# Maximum shift of a host atom and maximum gap near the Fermi level of nitrogen vacancies in crystals that contain nitrogen

Here are 15 nitrogen vacancies in crystals that contain nitrogen. We calculated their maximum shift of a host atom and maximum gap near the Fermi level with PBE, using the unnamed code.

```
crystal        crystal structure                                                     defect  max. shift of a host atom (Å)  max. gap near the Fermi level (eV)
AlN                     P6_3/mmc                                N vacancy, cell of 47 atoms                          0.123                                 2.4
GaN                  zinc blende                                N vacancy, cell of 31 atoms                          0.033                                 2.4
AlGaInN3                      Cm  N vacancy (next to 1 Al, 1 Ga and 2 In), cell of 35 atoms                          0.277                                 1.8
MgZnSi2N4                   P2_1                  N vacancy (site 1 of 4), cell of 31 atoms                          0.145                                 1.7
TaNbAl2N4O2                   P1                  N vacancy (site 4 of 4), cell of 29 atoms                          0.156                                 1.5
Sc3Al2GaN6                    R3                  N vacancy (site 2 of 4), cell of 23 atoms                          0.079                                 1.1
ZrTiN2O                       Cc                  N vacancy (site 1 of 2), cell of 29 atoms                          0.288                                 0.9
Sc3InN4                     Pmm2                  N vacancy (site 3 of 4), cell of 31 atoms                          0.214                                 0.9
Si3Ge3N8                    Imm2                  N vacancy (site 4 of 4), cell of 27 atoms                          0.126                                 0.8
YGa9In2N12                    P1                N vacancy (site 12 of 12), cell of 23 atoms                          0.217                                 0.8
YSc3AlN5                     R3m                  N vacancy (site 5 of 5), cell of 29 atoms                          0.107                                 0.7
Sc5In2N7                    C2/m        N vacancy (next to 1 In and 5 Sc), cell of 41 atoms                          0.236                                 0.6
Sc8Al2GaInN12                P-1                  N vacancy (site 1 of 6), cell of 23 atoms                          0.301                                 0.4
Y2Sc2InN5                   C2/m   N vacancy (next to 2 In, 1 Sc and 3 Y), cell of 29 atoms                          0.132                                 0.4
Y2Sc3N5                   I4/mmm                 N vacancy (next to 6 Sc), cell of 49 atoms                          0.115                                 0.3
```

The maximum shift of a host atom doesn't tell you much about the maximum gap near the Fermi level here. They aren't related in any clear way. The maximum shift of a host atom runs from 0.033 Å for the N vacancy in GaN up to 0.301 Å for the N vacancy in Sc8Al2GaInN12. Now group them. Crystals that contain indium: 6 of them, mean maximum shift of a host atom 0.230 Å. All the others: mean maximum shift of a host atom 0.130 Å.